Density of states near the Fermi level, mean nearest-neighbour distance, work function and surface energy computed for films with (010) faces

The table lists 8 films with (010) faces with their density of states near the Fermi level, mean nearest-neighbour distance, work function and surface energy. Every value comes from my PBE calculations in the unnamed plane-wave code.

| crystal | crystal structure | film | DOS within 0.2 eV of the Fermi level (states/eV per atom) | mean nearest-neighbour distance (Å) | work function (eV) | surface energy (J/m²) |
|---|---|---|---|---|---|---|
| TiMo(010) | Cmmm | 7.0 Å | 1.28 | 2.6791 | 4.66 | 2.195 |
| Nb2W3(010) | Fmmm | 4.5 Å | 1.20 | 2.6525 | 4.53 | 2.761 |
| W3Mo(010) | Cmmm | 4.5 Å | 0.94 | 2.5946 | 4.53 | 2.981 |
| WSiGe(010) | Pmmn | 8.1 Å | 0.71 | 2.6094 | 4.48 | 1.830 |
| TiSi(010) | Pnma | 7.3 Å | 0.70 | 2.4554 | 3.94 | 1.907 |
| Zr3RuW2Si3(010) | Amm2 | 18.3 Å | 0.68 | 2.5992 | 3.86 | 2.602 |
| Ti3WCN(010) | Imm2 | 6.4 Å | 0.61 | 2.0461 | 3.60 | 1.973 |
| ZrTiSi2(010) | Pmn2_1 | 20.3 Å | 0.49 | 2.5308 | 2.62 | 2.411 |

I get the highest surface energy for W3Mo(010) (2.981 J/m²) and the lowest surface energy for WSiGe(010) (1.830 J/m²). In this table, work function does not follow surface energy in any consistent direction. Among the 4 crystals that contain titanium, the mean surface energy is 2.122 J/m², compared with 2.543 J/m² for the remaining ones.